# Computed isotopically pure lattice thermal conductivity at 300 K and mean nearest-neighbour distance of crystals of two elements

This table holds isotopically pure lattice thermal conductivity at 300 K and mean nearest-neighbour distance of 12 crystals of two elements. None of it is measured. I calculated everything with rVV10 in the unnamed code.

```json
[
  {"crystal": "WTe2", "structure": "P6_3/mmc", "lattice thermal conductivity at 300 K, single isotopes (W/(m K))": 14.93, "mean nearest-neighbour distance (Å)": 2.768},
  {"crystal": "MoTe2", "structure": "R3m", "lattice thermal conductivity at 300 K, single isotopes (W/(m K))": 14.55, "mean nearest-neighbour distance (Å)": 2.765},
  {"crystal": "HfS2", "structure": "Fd-3m", "lattice thermal conductivity at 300 K, single isotopes (W/(m K))": 3.99, "mean nearest-neighbour distance (Å)": 2.570},
  {"crystal": "MoSe2", "structure": "R3m", "lattice thermal conductivity at 300 K, single isotopes (W/(m K))": 28.37, "mean nearest-neighbour distance (Å)": 2.569},
  {"crystal": "HfS2", "structure": "CdI2 type", "lattice thermal conductivity at 300 K, single isotopes (W/(m K))": 10.43, "mean nearest-neighbour distance (Å)": 2.569},
  {"crystal": "HfS2", "structure": "R-3m", "lattice thermal conductivity at 300 K, single isotopes (W/(m K))": 9.29, "mean nearest-neighbour distance (Å)": 2.568},
  {"crystal": "InS", "structure": "P-6m2", "lattice thermal conductivity at 300 K, single isotopes (W/(m K))": 9.05, "mean nearest-neighbour distance (Å)": 2.567},
  {"crystal": "WS2", "structure": "P6_3/mmc", "lattice thermal conductivity at 300 K, single isotopes (W/(m K))": 139.85, "mean nearest-neighbour distance (Å)": 2.440},
  {"crystal": "MoS2", "structure": "P6_3/mmc", "lattice thermal conductivity at 300 K, single isotopes (W/(m K))": 64.26, "mean nearest-neighbour distance (Å)": 2.435},
  {"crystal": "BN", "structure": "zinc blende", "lattice thermal conductivity at 300 K, single isotopes (W/(m K))": 1530.14, "mean nearest-neighbour distance (Å)": 1.575},
  {"crystal": "BN", "structure": "P-6m2", "lattice thermal conductivity at 300 K, single isotopes (W/(m K))": 278.12, "mean nearest-neighbour distance (Å)": 1.453},
  {"crystal": "BN", "structure": "P6_3/mmc", "lattice thermal conductivity at 300 K, single isotopes (W/(m K))": 277.07, "mean nearest-neighbour distance (Å)": 1.452}
]
```

The isotopically pure lattice thermal conductivity at 300 K is highest for BN (zinc blende), with 1530.14 W/(m K), and lowest for HfS2 (Fd-3m), with 3.99 W/(m K). Where the mean nearest-neighbour distance is larger, the isotopically pure lattice thermal conductivity at 300 K is mostly lower. Compare WTe2 and InS. The mean nearest-neighbour distance of WTe2 is larger (2.768 Å against 2.567 Å), but its isotopically pure lattice thermal conductivity at 300 K, 14.93 W/(m K), is higher than that of InS, 9.05 W/(m K). Averaged over the 3 crystals that contain boron, the isotopically pure lattice thermal conductivity at 300 K is 695.11 W/(m K). For the others it is 32.75 W/(m K).